We use Quantum ESPRESSO to calculate, with LDA, the density of states near the Fermi level and formation energy of 12 crystals of two elements. The table collects the results.

```
crystal           DOS within 0.2 eV of the Fermi level (states/eV per atom)  formation energy (eV/atom)
BeNi (CsCl type)                                                       0.47                       −0.50
TiMo (C2/m)                                                            1.36                       −0.10
WS (WC type)                                                           0.82                       −0.12
ZrB2 (P6/mmm)                                                          0.10                       −1.09
Hf2Si (I4/mcm)                                                         0.41                       −0.79
MoO2 (P4_2/mnm)                                                        0.29                       −2.31
Ag2F (CdI2 type)                                                       0.12                       −0.77
TiSi (Pnma)                                                            0.29                       −0.86
CaSn (Cmcm)                                                            0.50                       −0.76
NiS (P4/nmm)                                                           1.01                       −0.42
Au3Pt4 (R3m)                                                           0.94                        0.02
VC (rock salt)                                                         0.53                       −0.56
```

We find the highest density of states near the Fermi level for TiMo, at 1.36 states/eV per atom, and the lowest density of states near the Fermi level for ZrB2, at 0.10 states/eV per atom. On the whole, the crystals with the higher density of states near the Fermi level also have the higher formation energy. Compare MoO2 and Ag2F. The density of states near the Fermi level of MoO2 is higher, 0.29 states/eV per atom against 0.12 states/eV per atom, but its formation energy is lower: −2.31 eV/atom against −0.77 eV/atom.